Calculated band gap and maximum zone-centre phonon frequency without LO shift of crystals of space group C2/m that contain tin

For 20 crystals of space group C2/m that contain tin, the band gap and maximum zone-centre phonon frequency without LO shift were calculated with r2SCAN, using the unnamed code. The results are given in the following table.

| crystal | band gap (eV) | max. phonon at Γ, no LO shift (cm⁻¹) |
|---|---|---|
| BaSnP2O8 | 4.800 | 1187 |
| Sr4TiSnO8 | 3.659 | 813 |
| SiGeSn | 0.210 | 426 |
| ZnSnO3 | 1.501 | 690 |
| Sr4SnPbO8 | 2.581 | 704 |
| Al2Ga2SnO8 | 3.725 | 850 |
| SnO2 | 1.834 | 893 |
| Si3SnO8 | 4.323 | 901 |
| SiSn3O8 | 2.153 | 806 |
| HfSn3O8 | 2.710 | 770 |
| SnPb3Se4 | 0.344 | 144 |
| Mg2GeSnO6 | 3.182 | 715 |
| Sn5PbTe6 | 0.253 | 118 |
| SnPb3Te4 | 0.780 | 107 |
| Zn3SnO4 | 0.932 | 497 |
| Sn5PbSe6 | 0.000 | 144 |
| SnPb3 | 0.000 | 89 |
| GeSn3O8 | 1.762 | 784 |
| SnPb3S4 | 0.343 | 234 |
| Ni3Sn4 | 0.000 | 242 |

The highest maximum zone-centre phonon frequency without LO shift in the table was found for BaSnP2O8 (1187 cm⁻¹), the lowest for SnPb3 (89 cm⁻¹). In most cases, a larger band gap was accompanied by a higher maximum zone-centre phonon frequency without LO shift.

This did not hold for SnPb3Te4 and Ni3Sn4. The band gap of SnPb3Te4, 0.780 eV, exceeded that of Ni3Sn4, 0.000 eV, but the maximum zone-centre phonon frequency without LO shift of SnPb3Te4 was lower, at 107 cm⁻¹ against 242 cm⁻¹. Mg2GeSnO6 and SnO2 also departed from the tendency: the band gap of Mg2GeSnO6 was larger (3.182 eV compared with 1.834 eV), but its maximum zone-centre phonon frequency without LO shift (715 cm⁻¹) was lower than the maximum zone-centre phonon frequency without LO shift of SnO2 (893 cm⁻¹). The 12 crystals that contain oxygen had a mean maximum zone-centre phonon frequency without LO shift of 801 cm⁻¹, against 188 cm⁻¹ for the others.